The table below lists the mean nearest-neighbour distance and c-axis lattice thermal conductivity at 300 K of 9 crystals of space group R-3m, which we calculate with r2SCAN in VASP.

| crystal | mean nearest-neighbour distance (Å) | c-axis lattice thermal conductivity at 300 K (W/(m K)) |
|---|---|---|
| CsLaSe2 | 3.198 | 1.4 |
| CsYSe2 | 3.074 | 1.9 |
| CsScSe2 | 2.957 | 2.1 |
| Mg2ZnCdO4 | 2.148 | 5.7 |
| Sc2AlIn2N5 | 2.227 | 5.9 |
| Mg3Zn2O5 | 2.104 | 7.1 |
| MgZrN2 | 2.238 | 11.1 |
| Mg3ZnSn2O8 | 2.004 | 19.4 |
| BAs | 1.913 | 157.4 |

The c-axis lattice thermal conductivity at 300 K is highest for BAs, at 157.4 W/(m K), and lowest for CsLaSe2, at 1.4 W/(m K). Crystals with a higher c-axis lattice thermal conductivity at 300 K tend to have a smaller mean nearest-neighbour distance, though the relation is not strict. Compared with Mg2ZnCdO4, MgZrN2 has a higher c-axis lattice thermal conductivity at 300 K, 11.1 W/(m K) against 5.7 W/(m K), but a mean nearest-neighbour distance that is larger, 2.238 Å against 2.148 Å. The series CsScSe2 2.1 W/(m K), CsYSe2 1.9 W/(m K), CsLaSe2 1.4 W/(m K) replaces one element by the next one down its group, and the c-axis lattice thermal conductivity at 300 K decreases at every step.